I calculated the volume per atom and density of 8 elemental crystals with PBE, using CP2K, and the table lists the results.

| crystal | structure | volume per atom (Å³) | density (g/cm³) |
|---|---|---|---|
| Bi | Cmmm | 35.69 | 9.7 |
| Pb | C2/m | 33.78 | 10.2 |
| Y | hcp | 33.01 | 4.5 |
| Pb | R-3m | 32.83 | 10.5 |
| Pt | R-3m | 15.64 | 20.7 |
| Zn | P-1 | 15.61 | 7.0 |
| Os | R-3m | 14.26 | 22.2 |
| Be | bcc | 7.87 | 1.9 |

Of the crystals listed, Bi has the largest volume per atom, 35.69 Å³, and Be the smallest, 7.87 Å³. Knowing the volume per atom of a crystal in this table tells little about its density. For density I use the mean atomic mass divided by the volume per atom. Mass in u over volume in Å³, multiplied by 1.6605, yields g/cm³.